For this exercise we took 7 crystals of space group R3 and calculated their lattice parameter a, formation energy and effective hole mass with r2SCAN+rVV10, using VASP. The results are in the table.

| crystal | a (Å) | formation energy (eV/atom) | hole mass (mₑ) |
|---|---|---|---|
| Mg2AsPSe6 | 6.44 | -0.6665 | 0.9 |
| In5BN6 | 5.85 | -0.1688 | 0.7 |
| NbSn2BiO6 | 5.55 | -1.8532 | 0.6 |
| Al5BN6 | 5.23 | -1.5457 | 0.7 |
| Ge3SnO6 | 5.04 | -1.5981 | 0.8 |
| Mg2TiSiO6 | 4.91 | -3.1710 | 1.6 |
| Mg2SiGeO6 | 4.84 | -2.7568 | 2.2 |

- Of all the crystals, In5BN6 had the highest formation energy (-0.1688 eV/atom), while Mg2TiSiO6 had the lowest (-3.1710 eV/atom).
- As a rule, a higher formation energy went along with a larger lattice parameter a in this table. The rule was a tendency, and it had exceptions.
- The trend breaks for In5BN6 and Mg2AsPSe6. Although the formation energy of In5BN6 is higher (-0.1688 eV/atom, compared with -0.6665 eV/atom for Mg2AsPSe6), the lattice parameter a of In5BN6 is smaller (5.85 Å, compared with 6.44 Å).
- The mean formation energy was -2.3448 eV/atom for the 4 crystals that contain oxygen and -0.7937 eV/atom for all the others.